**The elastic constant C13, volume per atom and maximum zone-centre phonon frequency without LO shift of crystals of space group P4mm**

We look at 7 crystals of space group P4mm in this table. The columns hold the elastic constant C13, volume per atom and maximum zone-centre phonon frequency without LO shift. Every value was calculated with LAMMPS 22 Jul 2025 using EAM.

| crystal | C13 (GPa) | volume per atom (Å³) | max. phonon at Γ, no LO shift (cm⁻¹) |
|---|---|---|---|
| Co3NiCu5Pt | 128.92 | 11.68 | 296.1 |
| Co3Ni3Cu2 | 141.98 | 11.20 | 310.1 |
| Ni3Pd2Pt3 | 183.73 | 13.40 | 246.9 |
| TiPdPt2 | 167.53 | 15.56 | 242.2 |
| CoNi2Pt | 165.18 | 11.74 | 295.1 |
| Ni2PdPt | 169.08 | 12.79 | 270.7 |
| TiTaMo2 | 154.31 | 16.52 | 257.5 |

Which crystal has the highest elastic constant C13? It is Ni3Pd2Pt3, at 183.73 GPa. The lowest belongs to Co3NiCu5Pt, at 128.92 GPa. Now compare maximum zone-centre phonon frequency without LO shift and elastic constant C13. Crystals with a higher maximum zone-centre phonon frequency without LO shift mostly have a lower elastic constant C13. This is a tendency, not a strict rule. Not every pair follows the trend. For Co3Ni3Cu2 the maximum zone-centre phonon frequency without LO shift is 310.1 cm⁻¹ and the elastic constant C13 is 141.98 GPa. For Co3NiCu5Pt they are 296.1 cm⁻¹ and 128.92 GPa. So Co3Ni3Cu2 has the higher maximum zone-centre phonon frequency without LO shift, but its elastic constant C13 is higher. Take Co3NiCu5Pt and CoNi2Pt. By maximum zone-centre phonon frequency without LO shift they are almost twins, at 296.1 cm⁻¹ and 295.1 cm⁻¹. By elastic constant C13 they differ clearly, at 128.92 GPa and 165.18 GPa.